# Results for crystals that contain scandium: effective electron mass, minimum direct gap and effective hole mass

Below are 8 crystals that contain scandium with their effective electron mass, minimum direct gap and effective hole mass. All values were calculated with MS2 using VASP. The crystal structures were relaxed with PBEsol before these calculations.

```
crystal,electron mass (mₑ),minimum direct gap (eV),hole mass (mₑ)
Sc2AlBN4 (Pm),0.49,0.6,1.948
Y2Sc2GaN5 (R3m),0.30,1.5,0.600
ScAlBi2O6 (R3),1.10,1.9,1.011
Sc2GaIn2N5 (Cm),0.19,2.1,0.473
Sc2AlIn2N5 (Cm),0.57,2.3,0.704
Sc2O3 (C2/m),2.27,4.4,2.505
Sc2AlGaO6 (R3),2.50,5.0,1.570
ScAlO3 (R3c),3.51,5.4,1.084
```

Among these, ScAlO3 has the largest minimum direct gap (5.4 eV) and Sc2AlBN4 has the smallest minimum direct gap (0.6 eV). In most cases, the crystals with a larger minimum direct gap also show a larger effective electron mass. Compare Sc2GaIn2N5 with Sc2AlBN4. Although the minimum direct gap of Sc2GaIn2N5 is larger (2.1 eV against 0.6 eV), its effective electron mass is smaller, at 0.19 mₑ against 0.49 mₑ. The 4 crystals that contain oxygen have a mean minimum direct gap of 4.2 eV, the others one of 1.6 eV.